### Data on nitrogen vacancies in crystals that contain nitrogen: maximum gap near the Fermi level and defect formation energy

Calculations with PBEsol in VASP provided the maximum gap near the Fermi level and defect formation energy for the 15 nitrogen vacancies in crystals that contain nitrogen in the following table.

```
crystal	crystal structure	defect	max. gap near the Fermi level (eV)	defect formation energy (eV)
Ga3AlN4	Cm	N vacancy (site 3 of 4), cell of 31 atoms	1.9	4.2
Ge2SiN4	I-42d	N vacancy, cell of 27 atoms	1.0	3.5
MgSiN2	Pna2_1	N vacancy (site 1 of 2), cell of 31 atoms	1.8	5.5
YSc2In2N5	C2/m	N vacancy (next to 3 In, 1 Sc and 2 Y), cell of 29 atoms	0.8	2.7
SiGe4SnN8	R3m	N vacancy (next to 2 Ge, 1 Si and 1 Sn), cell of 27 atoms	0.4	2.4
ScGaN2	P3m1	N vacancy (next to 3 Ga and 1 Sc), cell of 35 atoms	1.3	3.2
YAl6GaIn4N12	P1	N vacancy (site 2 of 12), cell of 23 atoms	1.7	3.8
Mg3NF3	Pm-3m	N vacancy, cell of 27 atoms	3.3	6.0
ScAl3Ga2N6	Cm	N vacancy (site 2 of 6), cell of 35 atoms	2.0	4.5
Sc2InN3	P-3m1	N vacancy (next to 3 In and 3 Sc), cell of 23 atoms	0.6	2.4
Ga4InN5	I-4	N vacancy (next to 4 Ga), cell of 29 atoms	1.8	3.7
YSc2Ga2N5	R-3m	N vacancy (next to 3 Ga and 3 Sc), cell of 29 atoms	0.7	2.7
Si2GeN4	Pm	N vacancy (site 2 of 8), cell of 27 atoms	1.2	3.7
BN	–	N vacancy, sheet, cell of 31 atoms	2.9	8.3
Al6GaInN8	Pm	N vacancy (site 1 of 8), cell of 31 atoms	1.8	4.5
```

A mean defect formation energy of 3.1 eV holds for the 5 crystals that contain scandium, against 4.6 eV for all others. Crystals with a larger maximum gap near the Fermi level mostly have a higher defect formation energy as well. One case against the tendency: the N vacancy in Ga3AlN4, with a larger maximum gap near the Fermi level than the N vacancy in MgSiN2 (1.9 eV against 1.8 eV), has a defect formation energy of 4.2 eV, which is lower than the 5.5 eV of the N vacancy in MgSiN2.